## Maximum zone-centre phonon frequency without LO shift, shear modulus and bulk modulus of crystals that contain gallium

The table below lists the maximum zone-centre phonon frequency without LO shift, shear modulus and bulk modulus of 21 crystals that contain gallium, as calculated with PET-OMat-S in UPET 0.3.1.

| crystal | structure | max. phonon at Γ, no LO shift (cm⁻¹) | shear modulus (GPa) | bulk modulus (GPa) |
|---|---|---|---|---|
| Y6ScGaN8 | C2/m | 569.4 | 93 | 157.10 |
| Mn3Ga2Co6Sb | P-3m1 | 265.5 | 92 | 182.60 |
| Ta3Cr3Ga2 | Pmm2 | 263.4 | 83 | 173.95 |
| Ca4Mn2Ga2O11 | P4/mmm | 876.3 | 66 | 135.94 |
| Hf3Ga2 | P4/mbm | 243.7 | 66 | 122.33 |
| NbGaRhRu | P4mm | 236.4 | 56 | 203.26 |
| Li2AlGaO4 | Pmn2_1 | 739.7 | 53 | 94.24 |
| Li2GaInO4 | C2/m | 538.5 | 45 | 101.26 |
| Al2Ga3In3P8 | P3m1 | 437.9 | 39 | 68.92 |
| GaCu4AsO8 | I-4m2 | 687.5 | 38 | 81.16 |
| Ga5SbAs4 | Cm | 248.5 | 36 | 55.22 |
| VGaSnC | P3m1 | 749.9 | 32 | 89.64 |
| AlGa6Sb7 | Cm | 308.9 | 30 | 46.32 |
| AlGa2In3As6 | P3m1 | 339.1 | 29 | 52.33 |
| Mn6GaBi | P-6m2 | 264.5 | 23 | 70.90 |
| Ga3In2TlSb6 | Pmm2 | 188.7 | 20 | 37.91 |
| GaIn5Sb6 | P3m1 | 187.2 | 19 | 39.21 |
| Ga2InBiAs2 | P3m1 | 224.6 | 17 | 41.53 |
| GaInSb2 | C222 | 149.4 | 16 | 47.54 |
| Ga8AuSb | C222 | 173.2 | 9 | 51.47 |
| Ga3Ag2 | P-3m1 | 164.7 | 8 | 65.40 |

Among all entries, Y6ScGaN8 shows the highest shear modulus and Ga3Ag2 the lowest shear modulus, with values of 93 GPa and 8 GPa respectively. As a broad tendency, the crystals with a higher shear modulus are also the ones with a higher bulk modulus, though not in every case. Not every pair fits the tendency. The shear modulus of AlGa6Sb7 (30 GPa) is higher than that of Ga3Ag2 (8 GPa), but the bulk modulus of AlGa6Sb7, 46.32 GPa, is lower than the 65.40 GPa found for Ga3Ag2.